Change in volume per atom and distance to the site's neighbours of point defects in crystals that contain copper from calculation

We calculated the change in volume per atom and distance to the site's neighbours of 16 point defects in crystals that contain copper with PBEsol, using the unnamed plane-wave code, and collect the results in the table below.

| crystal | crystal structure | defect | change in volume (%) | mean distance to neighbours (Å) |
|---|---|---|---|---|
| Al4CuAu | Cmme | 3.12% Cd | 0.69 | 2.9971 |
| Ni4CuAuSn2 | R-3m | Fe-doped, cell of 32 atoms | 0.36 | 2.8037 |
| CuAu5Sn6 | P-3m1 | 20% Zn | -0.79 | 2.7542 |
| GaCuSe2 | I-42d | 10% Tl | 1.66 | 2.6638 |
| KY2CuS4 | Cmcm | Pb-doped, cell of 32 atoms | 4.16 | 2.6563 |
| ZnCu2GeTe4 | I-4 | Ga-doped, cell of 32 atoms | 0.96 | 2.6541 |
| In3Cu2Au2Sn | P3m1 | 12.5% Ni | -1.46 | 2.6272 |
| InCuSe2 | I-42d | Sc-doped, cell of 32 atoms | -0.28 | 2.5767 |
| CuBSe2 | I-42d | Cd-doped, cell of 40 atoms | 1.93 | 2.5637 |
| Nb2Al3Cu | P6_3/mmc | 16.7% Pd | 0.59 | 2.5031 |
| CuGe2As3 | Cc | Al-doped, cell of 36 atoms | -0.27 | 2.4555 |
| Cu2GePbS4 | I-4 | 25% Pt, −1.2% biaxial strain in the (001) plane | -2.24 | 2.4532 |
| GaCuTe2 | R3m | 12.5% P | -4.97 | 2.3685 |
| InCuO2 | R-3m | Hg-doped, cell of 28 atoms | 1.54 | 2.3624 |
| Cu2ZnSnS4 | I-4 | Mo-doped, cell of 40 atoms | -1.13 | 2.3023 |
| Cu2O | Pn-3m | Sn-doped, cell of 24 atoms | 3.94 | 2.2674 |

Of all entries, the distance to the site's neighbours is largest for Al4CuAu with 3.12% Cd, at 2.9971 Å, and smallest for Sn-doped Cu2O, at 2.2674 Å. No systematic correlation between the distance to the site's neighbours and the change in volume per atom is apparent in these data. A comparison of Pb-doped KY2CuS4 and In3Cu2Au2Sn with 12.5% Ni reveals a clear difference in change in volume per atom (4.16 % and -1.46 %) despite nearly equal values of the distance to the site's neighbours (2.6563 Å and 2.6272 Å).